Elastic constant C12, formation energy and Debye temperature for a set of crystals of space group I4_1/amd

What follows is a table of 15 crystals of space group I4_1/amd with their elastic constant C12, formation energy and Debye temperature, each value calculated with PET-OMAD-S in UPET.

| crystal | C12 (GPa) | formation energy (eV/atom) | elastic Debye temperature (K) |
|---|---|---|---|
| TiNbC2 | 109.01 | -0.8228 | 736.2 |
| YScN2 | 77.83 | -1.9281 | 701.6 |
| MoB | 182.02 | -0.5574 | 683.6 |
| HfTiC2 | 112.12 | -0.9170 | 608.3 |
| ScInN2 | 104.83 | -0.9127 | 589.6 |
| HfNbC2 | 97.77 | -0.8554 | 559.5 |
| ZrHfN2 | 101.71 | -1.9606 | 540.3 |
| WB | 214.93 | -0.4096 | 515.1 |
| HfZnN2 | 196.03 | -1.0554 | 472.4 |
| CaSi2 | 22.77 | -0.4300 | 470.1 |
| P2Se | 28.63 | 0.1447 | 464.2 |
| SrSi2 | 32.37 | -0.4280 | 380.4 |
| SiGe2 | 27.22 | 0.0101 | 369.6 |
| BaLi4N2 | 1.11 | -0.4565 | 369.1 |
| Ge2Sn | 25.52 | 0.0444 | 246.3 |

The Debye temperature tends to move opposite to the formation energy, in the sense that crystals whose formation energy is higher mostly have a lower Debye temperature. An example that does not follow the pattern is TiNbC2, whose formation energy of -0.8228 eV/atom exceeds the -1.9606 eV/atom of ZrHfN2, while the Debye temperature of TiNbC2 (736.2 K) is higher than that of ZrHfN2 (540.3 K). MoB and HfZnN2 go against it too, since MoB has the higher formation energy (-0.5574 eV/atom against -1.0554 eV/atom) and yet its Debye temperature is higher than that of HfZnN2 (683.6 K against 472.4 K).